### Computed distance to the site's neighbours and maximum gap near the Fermi level across point defects in crystals that contain sulfur

Set: 18 point defects in crystals that contain sulfur. Quantities: distance to the site's neighbours and maximum gap near the Fermi level. Source: r2SCAN calculations in VASP.

| crystal | crystal structure | defect | mean distance to neighbours (Å) | max. gap near the Fermi level (eV) |
|---|---|---|---|---|
| MgS | P6_3mc | P-doped, cell of 48 atoms | 2.530 | 2.853 |
| ZnS | P6_3mc | Al-doped, cell of 36 atoms | 2.278 | 2.590 |
| BaS | rock salt | 12.5% La | 3.016 | 2.289 |
| AlAgS2 | I-42d | O-doped, cell of 32 atoms | 2.461 | 2.257 |
| BaS2 | C2/c | Se-doped, cell of 24 atoms | 2.256 | 1.822 |
| CdS | zinc blende | I-doped, cell of 32 atoms | 3.005 | 1.475 |
| ZnCu2GeS4 | I-4 | Si-doped, cell of 32 atoms | 2.155 | 1.186 |
| BaZrS3 | Pnma | 25% Bi | 2.696 | 1.130 |
| InS | – | 12.5% P, sheet | 2.500 | 1.111 |
| ZnCd5Se3S3 | P3m1 | Sb-doped, cell of 36 atoms | 2.744 | 0.888 |
| PbS | rock salt | Mg-doped, cell of 32 atoms | 2.766 | 0.678 |
| KYS2 | R-3m | 25% As | 2.978 | 0.630 |
| ZrSeS2 | – | Ta-doped, sheet, cell of 32 atoms | 2.630 | 0.618 |
| InAgS2 | I-42d | 25% Zn | 2.373 | 0.592 |
| Cd3Se2S | Cm | As-doped, cell of 36 atoms | 2.629 | 0.578 |
| Sn4Se5S3 | Cm | N-doped, cell of 24 atoms | 2.151 | 0.455 |
| Cr2CdS4 | spinel | Sb-doped, cell of 28 atoms | 2.585 | 0.439 |
| Pb7SeS6 | R-3m | 16.7% Br | 3.327 | 0.224 |

The distance to the site's neighbours spans from 2.151 Å for N-doped Sn4Se5S3 to 3.327 Å for Pb7SeS6 with 16.7% Br. No clear trend links the distance to the site's neighbours to the maximum gap near the Fermi level here.